# Point defects in crystals that contain oxygen: calculated distance to the site's neighbours and change in volume per atom

For this exercise we took 11 point defects in crystals that contain oxygen and calculated their distance to the site's neighbours and change in volume per atom with PET-OMat-S, using UPET 0.3.1. The results are in the table.

```
crystal    crystal structure                      defect  mean distance to neighbours (Å)  change in volume (%)
ZnAl4CdO8              F-43m  Ga-doped, cell of 56 atoms                           1.8730                  -1.8
Ag3SeNO3                 R3c  Sn-doped, cell of 32 atoms                           2.0115                  -2.2
Hf2SiGeO8                I-4  Nb-doped, cell of 24 atoms                           2.1898                  -0.5
SrMoO4                I4_1/a  Ti-doped, cell of 24 atoms                           1.8352                   0.1
ZrTiO4                  P2/c   Y-doped, cell of 24 atoms                           2.3621                   2.5
ScAl3O6                   R3  Zr-doped, cell of 40 atoms                           2.1237                   0.4
Li3ClO                 Pm-3m  Se-doped, cell of 40 atoms                           2.6810                   1.5
Ag2O3                   Fdd2  Bi-doped, cell of 30 atoms                           2.2251                   2.2
CaHf2PbO6               Imm2  Sr-doped, cell of 40 atoms                           2.5775                   0.8
ZnGa2O4               spinel                     6.25% N                           1.9777                   0.7
Mg3MnO4                 C2/m  Al-doped, cell of 48 atoms                           2.0022                  -0.7
```

As a rule, a larger distance to the site's neighbours went along with a larger change in volume per atom in this table. The rule was a tendency, and it had exceptions. The trend did not hold for every pair. Sn-doped Ag3SeNO3 had the larger distance to the site's neighbours (2.0115 Å against 1.8352 Å), yet its change in volume per atom (-2.2 %) was smaller than that of Ti-doped SrMoO4 (0.1 %). With a distance to the site's neighbours of 2.0115 Å, Sn-doped Ag3SeNO3 was almost level with ZnGa2O4 with 6.25% N at 1.9777 Å. The change in volume per atom, however, was -2.2 % for Sn-doped Ag3SeNO3 and 0.7 % for ZnGa2O4 with 6.25% N. Of all the crystals, Y-doped ZrTiO4 had the largest change in volume per atom (2.5 %), while Sn-doped Ag3SeNO3 had the smallest (-2.2 %).